The calculations used LDA as implemented in GPAW. They were carried out for 10 crystals of space group P-6m2. The table gives the resulting density of states near the Fermi level and net spin moment per atom.

| crystal | DOS within 0.2 eV of the Fermi level (states/eV per atom) | net moment per atom (μB) |
|---|---|---|
| ReTeSe | 0.9 | 0.00 |
| ReMoTe4 | 0.6 | 0.00 |
| VCu2BrN2 | 0.8 | 0.05 |
| CoNiRu2 | 1.1 | 0.16 |
| AlInCo4 | 1.7 | 0.57 |
| InTlCo4 | 1.8 | 0.66 |
| ZnInCo4 | 1.6 | 0.72 |
| ZnCoO2 | 0.6 | 0.72 |
| ZnFeO2 | 0.7 | 1.00 |
| MnZnO2 | 0.3 | 1.20 |

In this table, the net spin moment per atom does not follow the density of states near the Fermi level in any clear way. Taken together, the 4 crystals that contain zinc average 0.91 μB in net spin moment per atom. The remaining crystals average 0.24 μB.